Crystals of two elements: maximum atomic spin moments

The numbers below are calculated, not measured. They give maximum atomic spin moments for 14 crystals of two elements, from PBE runs in CP2K. Before these runs, the structures were relaxed with a different method, PBEsol. The mean atomic mass is not a result of the runs. It comes from the formula.

```
crystal     structure  mean atomic mass (u)  max. spin moment of an atom (μB)
Ta2Co    antifluorite                140.28                              0.58
TiN           WC type                 30.94                              0.65
Ni2Pd       CdI2 type                 74.60                              0.75
Co2Ge            Pnma                 63.50                              0.81
CoS2             Pa-3                 41.02                              0.84
CeZn5          P6/mmm                 77.84                              1.02
VO2              C2/m                 27.65                              1.26
CoRh           P4/nmm                 80.92                              1.74
GaFe2          P6/mmm                 60.47                              2.21
Fe13Ge3         Pm-3m                 58.99                              2.51
MnS2             Pnma                 39.69                              2.56
ZrV         CsCl type                 71.08                              2.65
MnTe             R-3m                 91.27                              4.52
MnSe        rock salt                 66.95                              4.54
```

I see no clear link between maximum atomic spin moment and mean atomic mass in this table. The mean maximum atomic spin moment is 3.87 μB for the 3 crystals that contain manganese. For all others it is 1.37 μB. The largest maximum atomic spin moment in the table belongs to MnSe (4.54 μB). The smallest belongs to Ta2Co (0.58 μB).